The table lists the density of states near the Fermi level and maximum atomic spin moment of 8 films that contain platinum, calculated with PBEsol in Quantum ESPRESSO 7.5.

```
crystal          crystal structure                     film  DOS within 0.2 eV of the Fermi level (states/eV per atom)  max. spin moment of an atom (μB)
Pt3Ru2Sn4(111)                   –  11 Å, Ru at the surface                                                       0.91                               0.7
Co5Pt(001)                    P2/m                    6.1 Å                                                       1.41                               1.9
VPt4Si2Ge(001)                   –    7 Å, V at the surface                                                       0.61                               1.9
Co3Pd2Pt(11-20)                  –   8 Å, Pt at the surface                                                       1.27                               2.1
CoPd3Pt2(101)                    –  14 Å, Co at the surface                                                       1.50                               2.2
FeCoPt(100)                   Imm2                    6.6 Å                                                       1.04                               3.0
FeNiPt2(110)                  Pmmm                    8.6 Å                                                       1.08                               3.2
MnAlPt(11-20)             P6_3/mmc                    4.3 Å                                                       0.90                               3.6
```

The largest maximum atomic spin moment in the table belongs to MnAlPt(11-20) (3.6 μB), the smallest to Pt3Ru2Sn4(111) (0.7 μB). The maximum atomic spin moment does not follow the density of states near the Fermi level in any clear way here. In density of states near the Fermi level, Pt3Ru2Sn4(111) and MnAlPt(11-20) are close, at 0.91 states/eV per atom and 0.90 states/eV per atom, yet in maximum atomic spin moment they are well apart, at 0.7 μB and 3.6 μB.